The values in the table come from PBE calculations in VASP and give the formation energy, minimum direct gap and effective electron mass of 9 crystals that contain phosphorus.

```
crystal     structure  formation energy (eV/atom)  minimum direct gap (eV)  electron mass (mₑ)
KBa4P3O        I4/mcm                       -1.32                    1.351               0.781
Al3As2PO12         C2                       -2.21                    4.152               0.648
YMg2PO6            Cc                       -2.56                    3.661               0.450
AlGaBP3        C222_1                       -0.36                    1.395               0.344
KSn3P3           Pnma                       -0.21                    1.126               0.333
Al8AsP7            Cm                       -0.61                    1.569               0.321
Al5SbAs3P        Imm2                       -0.42                    1.102               0.209
MgSnP2          I-42d                       -0.33                    1.192               0.128
AlIn3AsP3         R3m                       -0.31                    0.761               0.067
```

Crystals with a larger minimum direct gap tend to have a lower formation energy, though the relation is not strict. Compared with Al5SbAs3P, MgSnP2 has a larger minimum direct gap, 1.192 eV against 1.102 eV, but a formation energy that is higher, -0.33 eV/atom against -0.42 eV/atom. KSn3P3 has the highest formation energy in the table, -0.21 eV/atom, and YMg2PO6 has the lowest, -2.56 eV/atom.